The table covers 6 crystals that contain mercury. Its columns give the minimum direct gap, Debye temperature, Young's modulus and minimum optical phonon frequency, as calculated with AM05 in SIESTA 5.4.2.

```
crystal     structure  minimum direct gap (eV)  elastic Debye temperature (K)  Young's modulus (GPa)  min. optical phonon at Γ (cm⁻¹)
TiHgN2           P3m1                     1.29                         270.31                   85.3                               69
MgHgS2            R3m                     0.93                         213.00                   45.3                               49
Mg3HgSe2S2       Cmm2                     1.72                         216.96                   40.1                               40
Zn2HgS3          P3m1                     0.84                         260.74                   68.5                               37
NaLiHgTe2       P-4m2                     0.46                         152.05                   29.0                               30
Zn2CdHgS4          Cm                     1.03                         241.82                   59.1                               25
```

Of the crystals in the table, TiHgN2 has the highest Young's modulus, at 85.3 GPa. NaLiHgTe2 has the lowest, at 29.0 GPa. Most crystals with a higher Debye temperature also show a higher Young's modulus. Compare Mg3HgSe2S2 and MgHgS2. The Debye temperature is 216.96 K for Mg3HgSe2S2 and 213.00 K for MgHgS2. The Young's modulus is 40.1 GPa for Mg3HgSe2S2 and 45.3 GPa for MgHgS2. So Mg3HgSe2S2 has the higher Debye temperature but the lower Young's modulus.